### Calculated substitution energy and maximum atomic spin moment of point defects in crystals that contain yttrium

We report the substitution energy and maximum atomic spin moment of 10 point defects in crystals that contain yttrium, calculated at the PBE level with VASP.

```
crystal,crystal structure,defect,substitution energy (eV),max. spin moment of an atom (μB)
EuY2Se4,I-42d,"Sr-doped, cell of 28 atoms",0.010,6.5
YGa5Co,P4/mmm,"Mn-doped, cell of 28 atoms",0.665,1.6
YCrO4,I4_1/a,"La-doped, cell of 24 atoms",0.117,1.0
LaYAl2O6,R32,"Zr-doped, cell of 40 atoms",3.361,0.6
Y2SiGeO7,Cm,"N-doped, cell of 33 atoms",5.144,0.5
YTaO4,P2_1,"N-doped, cell of 24 atoms",5.021,0.5
YNi5,P6/mmm,"Ca-doped, cell of 36 atoms",1.283,0.4
YScTa2O8,P2,"P-doped, cell of 24 atoms",7.264,0.3
Y3ScO6,R3,"Hf-doped, cell of 30 atoms",1.922,0.2
Y2O3,Ia-3,"Mg-doped, cell of 40 atoms",5.201,0.1
```

The maximum atomic spin moment ranges from 0.1 μB for Mg-doped Y2O3 to 6.5 μB for Sr-doped EuY2Se4. Crystals with a higher substitution energy tend to have a smaller maximum atomic spin moment. Compare N-doped Y2SiGeO7 and Hf-doped Y3ScO6: the substitution energy is higher for N-doped Y2SiGeO7 (5.144 eV against 1.922 eV), while the maximum atomic spin moment of N-doped Y2SiGeO7 is larger (0.5 μB against 0.2 μB). We see the same departure for Zr-doped LaYAl2O6 compared with Ca-doped YNi5. The substitution energy is higher for Zr-doped LaYAl2O6 (3.361 eV against 1.283 eV), yet the maximum atomic spin moment is larger for Zr-doped LaYAl2O6 (0.6 μB against 0.4 μB). The mean maximum atomic spin moment comes to 0.5 μB across the 7 crystals that contain oxygen, and to 2.8 μB across the others. Energies are given for neutral defects, where atoms are exchanged with the pure elements.